Using Quantum ESPRESSO at the PBE level, we obtained the density of states near the Fermi level and net spin moment per atom of 12 crystals of four elements, as listed below. Structural relaxation had been carried out beforehand with PBEsol. From the formula alone, the mean atomic mass is fixed, so it is not a computed result.

```json
[
  {"crystal": "TiCo3Pt3Mo (P-4m2)", "DOS within 0.2 eV of the Fermi level (states/eV per atom)": 0.72, "net moment per atom (μB)": 0.17, "mean atomic mass (u)": 113.2},
  {"crystal": "AlFe4Pd2Bi (R3m)", "DOS within 0.2 eV of the Fermi level (states/eV per atom)": 0.63, "net moment per atom (μB)": 1.30, "mean atomic mass (u)": 84.0},
  {"crystal": "MnCoNi3Pd3 (P-4m2)", "DOS within 0.2 eV of the Fermi level (states/eV per atom)": 1.07, "net moment per atom (μB)": 1.07, "mean atomic mass (u)": 76.2},
  {"crystal": "MnCoNi5Au (Pmmm)", "DOS within 0.2 eV of the Fermi level (states/eV per atom)": 1.12, "net moment per atom (μB)": 0.94, "mean atomic mass (u)": 75.5},
  {"crystal": "MnCoNi5Pt (Pmmm)", "DOS within 0.2 eV of the Fermi level (states/eV per atom)": 1.24, "net moment per atom (μB)": 1.02, "mean atomic mass (u)": 75.3},
  {"crystal": "K2OsBr3Cl3 (Fmm2)", "DOS within 0.2 eV of the Fermi level (states/eV per atom)": 0.53, "net moment per atom (μB)": 0.22, "mean atomic mass (u)": 68.3},
  {"crystal": "Ba2CuWO6 (Fm-3m)", "DOS within 0.2 eV of the Fermi level (states/eV per atom)": 0.41, "net moment per atom (μB)": 0.00, "mean atomic mass (u)": 61.8},
  {"crystal": "V2AuBiO6 (Pmm2)", "DOS within 0.2 eV of the Fermi level (states/eV per atom)": 0.38, "net moment per atom (μB)": 0.14, "mean atomic mass (u)": 60.4},
  {"crystal": "MnFeCoNi (P4mm)", "DOS within 0.2 eV of the Fermi level (states/eV per atom)": 1.02, "net moment per atom (μB)": 0.94, "mean atomic mass (u)": 57.1},
  {"crystal": "Y2Co2S3O3 (P-4m2)", "DOS within 0.2 eV of the Fermi level (states/eV per atom)": 0.64, "net moment per atom (μB)": 0.14, "mean atomic mass (u)": 44.0},
  {"crystal": "BaSrCr2O6 (Fm-3m)", "DOS within 0.2 eV of the Fermi level (states/eV per atom)": 0.74, "net moment per atom (μB)": 0.00, "mean atomic mass (u)": 42.5},
  {"crystal": "CrMo2Si2N5 (R3m)", "DOS within 0.2 eV of the Fermi level (states/eV per atom)": 0.52, "net moment per atom (μB)": 0.00, "mean atomic mass (u)": 37.0}
]
```

Across the table, mean atomic mass and net spin moment per atom broadly rise together. Exceptions do occur. TiCo3Pt3Mo has a higher mean atomic mass than MnCoNi5Pt (113.2 u against 75.3 u), yet its net spin moment per atom is smaller (0.17 μB against 1.02 μB). For the 4 entries that contain nickel, the mean net spin moment per atom is 0.99 μB, against 0.25 μB for the others.